The following table contains the volume per atom, density and band gap of 8 crystals that contain fluorine. All values are calculated, using PBE in VASP 6.6.1.

```
crystal   structure  volume per atom (Å³)  density (g/cm³)  band gap (eV)
Lu3F2         P-6m2                 19.89             9.40            0.0
VAl3F          Immm                 15.33             3.27            0.0
HgPtSeF3         P1                 20.76             7.09            0.0
Zr3F2        I4/mmm                 17.81             5.81            0.0
MnF2          P-3m1                 16.49             3.12            1.9
Na2HF         P-6m2                 13.52             2.03            3.2
ZnF2         rutile                 12.24             4.67            3.5
CaF2         P4/mmm                 14.17             3.05            5.2
```

A larger band gap generally goes together with a smaller volume per atom in this table. The tendency does not hold for MnF2 and VAl3F. Although the band gap of MnF2 is larger (1.9 eV, compared with 0.0 eV), its volume per atom of 16.49 Å³ is larger than the 15.33 Å³ of VAl3F.